Results for sheets that contain selenium: minimum direct gap and electron affinity

Here we turn to 17 sheets that contain selenium. Their minimum direct gap and electron affinity, as listed in the table, come from calculations with HSE06@PBE performed in GPAW 26.7.0. The crystal structures had been relaxed beforehand with PBE+D3(BJ).

| crystal | form | minimum direct gap (eV) | electron affinity (eV) |
|---|---|---|---|
| HfSn3Se8 | single layer | 0.903 | 5.57 |
| ZrHf2Se6 | 3 layers | 2.038 | 4.78 |
| ZrHfSe4 | 2 layers | 1.132 | 4.78 |
| ZrSeS | single layer | 2.316 | 4.74 |
| In2Sb2Te3Se3 | single layer | 1.324 | 4.74 |
| ZrHf2Se4S2 | 2 layers | 1.547 | 4.73 |
| Hf3Se5S | single layer | 1.597 | 4.64 |
| HfPtSe4 | 2 layers | 1.314 | 4.57 |
| Bi2Te2Se | 3 layers | 0.606 | 4.52 |
| HgSnSe2 | 2 layers | 1.822 | 4.39 |
| InSe | turned 180°, Se over Se | 1.880 | 4.30 |
| PtSe2 | single layer | 2.174 | 4.12 |
| GeAsSe | 3 layers | 2.391 | 3.77 |
| Ga3InSe2S2 | single layer | 2.875 | 3.63 |
| ZnSe | 4 layers | 2.652 | 3.63 |
| GaSe | turned 180°, Se over Se | 2.498 | 3.58 |
| W2MoSe2S4 | single layer | 2.325 | 3.37 |

Broadly speaking, minimum direct gap and electron affinity move in opposite directions: the crystals whose minimum direct gap is larger mostly show a smaller electron affinity. Counter to this trend, the minimum direct gap of ZrHf2Se6 (2.038 eV) is larger than that of Bi2Te2Se (0.606 eV), and yet the electron affinity of ZrHf2Se6 (4.78 eV) is larger than that of Bi2Te2Se (4.52 eV). Within this set, HfSn3Se8 shows the largest electron affinity and W2MoSe2S4 the smallest.